Sheets that contain boron and their layer spacing and mean nearest-neighbour distance

For 6 sheets that contain boron, we compute the layer spacing and mean nearest-neighbour distance with rev-vdW-DF2, using Quantum ESPRESSO 7.5, and collect the results in the table below.

```
crystal                  form  layer spacing (Å)  mean nearest-neighbour distance (Å)
BN                   4 layers              3.266                                 1.45
B2TeC                2 layers              6.330                                 1.80
BP                   5 layers              3.596                                 1.85
BAs                  4 layers              3.736                                 1.96
BSb      parallel, Sb over Sb              4.533                                 2.15
NbBSe                2 layers              9.979                                 2.30
```

As a rule, the table shows a larger mean nearest-neighbour distance for crystals whose layer spacing is larger. B2TeC does not follow this trend. Its layer spacing is larger than that of BAs (6.330 Å against 3.736 Å), but its mean nearest-neighbour distance is smaller (1.80 Å against 1.96 Å). Of all the crystals here, NbBSe shows the largest mean nearest-neighbour distance, at 2.30 Å, while BN shows the smallest mean nearest-neighbour distance, at 1.45 Å.